The table below covers 18 point defects in crystals that contain tin. The density of states near the Fermi level, distance to the site's neighbours and change in volume per atom in it were calculated with PBEsol, using VASP 6.6.1.

| crystal | crystal structure | defect | DOS within 0.4 eV of the Fermi level (states/eV per atom) | mean distance to neighbours (Å) | change in volume (%) |
|---|---|---|---|---|---|
| Ge5Sn3 | P-43m | 8.33% C | 0.109 | 2.08 | -5.01 |
| Cd3Ag3Sn2 | Pmm2 | 25% Ga | 0.326 | 3.01 | -3.50 |
| Si3Ge2Sn5 | R3m | 20% Tl | 0.371 | 3.01 | -2.63 |
| CdSnB4 | Pmmm | Al-doped, cell of 24 atoms | 0.268 | 2.59 | -2.20 |
| PtSn2 | fluorite | Al-doped, cell of 24 atoms | 0.341 | 2.69 | -1.87 |
| K2Mg5Sn3 | I4/mmm | 20% Au | 0.403 | 3.15 | -1.86 |
| Cu2AgSn | Pmm2 | 12.5% Zn | 0.274 | 2.71 | -1.72 |
| Ni3Sn | P6_3/mmc | As-doped, cell of 24 atoms | 0.773 | 2.55 | -1.72 |
| Li2CuSn | F-43m | 12.5% Ni | 0.282 | 2.65 | -0.80 |
| SiGeSn | Pmm2 | 12.5% In | 0.113 | 2.69 | -0.24 |
| AuSnBi | P3m1 | Sb-doped, cell of 27 atoms | 0.514 | 2.73 | -0.09 |
| Ge3Sn | P3m1 | As-doped, cell of 36 atoms | 0.158 | 2.62 | 0.28 |
| Mg2CdSnSe4 | P4/mmm | In-doped, cell of 32 atoms | 0.114 | 2.83 | 0.54 |
| SiSn2C | P-4m2 | Bi-doped, cell of 32 atoms | 0.179 | 2.53 | 1.23 |
| Nb2SnC | P6_3/mmc | Cl-doped, cell of 32 atoms | 0.531 | 2.35 | 2.13 |
| Cu3Sn | Pmmn | 16.7% Ag | 0.254 | 2.81 | 5.64 |
| Si2GeSn2 | Imm2 | 25% In | 0.190 | 2.73 | 5.67 |
| Ge7SnC4 | P3m1 | 25% P | 0.276 | 2.39 | 11.05 |

The density of states near the Fermi level spans from 0.109 states/eV per atom for Ge5Sn3 with 8.33% C up to 0.773 states/eV per atom for As-doped Ni3Sn. So here the density of states near the Fermi level doesn't follow the distance to the site's neighbours in any obvious way.

For the density of states near the Fermi level, the 6 crystals that contain germanium give a mean of 0.203 states/eV per atom, and all the others a mean of 0.355 states/eV per atom. For SiGeSn with 12.5% In and Sb-doped AuSnBi the distance to the site's neighbours hardly differs (2.69 Å and 2.73 Å), while the density of states near the Fermi level clearly does (0.113 states/eV per atom and 0.514 states/eV per atom).